Computed distance to the site's neighbours and substitution energy for a set of point defects in crystals that contain aluminium

We calculate the distance to the site's neighbours and substitution energy of 8 point defects in crystals that contain aluminium with PET-OMat-S+D3(BJ), using UPET, and collect the results in the table below.

| crystal | crystal structure | defect | mean distance to neighbours (Å) | substitution energy (eV) |
|---|---|---|---|---|
| Al3Ga5Se4S4 | P3m1 | Te-doped, cell of 48 atoms | 2.640 | 1.280 |
| Al2GaInP4 | Pm | Hg-doped, cell of 32 atoms | 2.496 | 1.283 |
| Al2Ga2SbAs3 | C2 | Si-doped, cell of 32 atoms | 2.394 | 1.287 |
| GaAlAs2 | P3m1 | Pb-doped, cell of 48 atoms | 2.705 | 1.786 |
| Al2AsP | R3m | Mg-doped, +0.5% biaxial strain in the (0001) plane, cell of 28 atoms | 2.533 | 0.867 |
| Al2InN3 | P3m1 | Ga-doped, cell of 36 atoms | 1.998 | 1.758 |
| Al2InAs3 | P3m1 | Pb-doped, −1% biaxial strain in the (0001) plane, cell of 24 atoms | 2.729 | 1.688 |
| Al5As2P3 | R3m | Ge-doped, cell of 40 atoms | 2.441 | 1.762 |

If you sort by distance to the site's neighbours, the substitution energies come out with no clear pattern. The substitution energy ranges from 0.867 eV for Mg-doped Al2AsP up to 1.786 eV for Pb-doped GaAlAs2.

The defects here are neutral, and the pure elements serve as the reference for the exchanged atoms.